## Maximum zone-centre phonon frequency without LO shift, density of states near the Fermi level and minimum optical phonon frequency of crystals of space group P-6m2

Below are the maximum zone-centre phonon frequency without LO shift, density of states near the Fermi level and minimum optical phonon frequency of 10 crystals of space group P-6m2. They were calculated with LDA. The program was SIESTA 5.4.2.

```json
[
  {"crystal": "TaWSi2", "max. phonon at Γ, no LO shift (cm⁻¹)": 432, "DOS within 0.2 eV of the Fermi level (states/eV per atom)": 0.46, "min. optical phonon at Γ (cm⁻¹)": 129.8},
  {"crystal": "ZnSiN2", "max. phonon at Γ, no LO shift (cm⁻¹)": 755, "DOS within 0.2 eV of the Fermi level (states/eV per atom)": 0.26, "min. optical phonon at Γ (cm⁻¹)": -234.6},
  {"crystal": "CuAgN", "max. phonon at Γ, no LO shift (cm⁻¹)": 578, "DOS within 0.2 eV of the Fermi level (states/eV per atom)": 0.39, "min. optical phonon at Γ (cm⁻¹)": 101.9},
  {"crystal": "ZrNbN2", "max. phonon at Γ, no LO shift (cm⁻¹)": 667, "DOS within 0.2 eV of the Fermi level (states/eV per atom)": 0.37, "min. optical phonon at Γ (cm⁻¹)": 170.4},
  {"crystal": "Sn2SbI", "max. phonon at Γ, no LO shift (cm⁻¹)": 146, "DOS within 0.2 eV of the Fermi level (states/eV per atom)": 0.17, "min. optical phonon at Γ (cm⁻¹)": 56.3},
  {"crystal": "Au3Sn", "max. phonon at Γ, no LO shift (cm⁻¹)": 154, "DOS within 0.2 eV of the Fermi level (states/eV per atom)": 0.30, "min. optical phonon at Γ (cm⁻¹)": 33.0},
  {"crystal": "ScGa3C3", "max. phonon at Γ, no LO shift (cm⁻¹)": 626, "DOS within 0.2 eV of the Fermi level (states/eV per atom)": 0.54, "min. optical phonon at Γ (cm⁻¹)": 54.0},
  {"crystal": "WSnSe4", "max. phonon at Γ, no LO shift (cm⁻¹)": 277, "DOS within 0.2 eV of the Fermi level (states/eV per atom)": 0.32, "min. optical phonon at Γ (cm⁻¹)": 25.4},
  {"crystal": "TiWN2", "max. phonon at Γ, no LO shift (cm⁻¹)": 647, "DOS within 0.2 eV of the Fermi level (states/eV per atom)": 0.24, "min. optical phonon at Γ (cm⁻¹)": 231.7},
  {"crystal": "NbSbS4", "max. phonon at Γ, no LO shift (cm⁻¹)": 372, "DOS within 0.2 eV of the Fermi level (states/eV per atom)": 0.65, "min. optical phonon at Γ (cm⁻¹)": 28.8}
]
```

In this table, the maximum zone-centre phonon frequency without LO shift and the density of states near the Fermi level show no clear relation. Consider the 3 crystals that contain tin. Their density of states near the Fermi level has a mean of 0.26 states/eV per atom. The other crystals have a mean density of states near the Fermi level of 0.42 states/eV per atom. No crystal in the table has a density of states near the Fermi level above that of NbSbS4, which is 0.65 states/eV per atom. None has a density of states near the Fermi level below that of Sn2SbI, which is 0.17 states/eV per atom. The table lists imaginary phonon frequencies as negative numbers. Any negative entry therefore signals an imaginary mode. Such a mode tells us that the structure is not stable in this form.